**Calculated Young's modulus and transverse speed of sound of crystals that contain hafnium**

In a series of UPET calculations with PET-MAD-S 1.6, the Young's modulus and transverse speed of sound were determined for 9 crystals that contain hafnium, and the table summarizes the outcome.

| crystal | Young's modulus (GPa) | transverse speed of sound (km/s) |
|---|---|---|
| HfTiN2 (P-6m2) | 447.21 | 4.3 |
| HfNbN2 (P-6m2) | 433.49 | 4.0 |
| ZrHfMo2N4 (P-6m2) | 369.38 | 3.9 |
| Zr2HfN3 (P2_1/m) | 325.09 | 3.7 |
| ZrHf2W3N6 (P3) | 396.08 | 3.5 |
| Zr2Hf3N5 (C2/m) | 331.01 | 3.5 |
| Hf6CN5 (P-3m1) | 349.03 | 3.2 |
| Hf2MoCN2 (P3m1) | 300.85 | 3.1 |
| Hf3AlC (Cmcm) | 213.47 | 2.8 |

Crystals with a higher Young's modulus tend to have a higher transverse speed of sound as well, although the trend is not strict. One pair that departs from this trend is Hf6CN5 and Zr2HfN3. Although the Young's modulus of Hf6CN5 is higher (349.03 GPa compared with 325.09 GPa), its transverse speed of sound of 3.2 km/s is lower than the 3.7 km/s found for Zr2HfN3. The transverse speed of sound of HfTiN2, 4.3 km/s, is the highest in the set, whereas that of Hf3AlC, 2.8 km/s, is the lowest.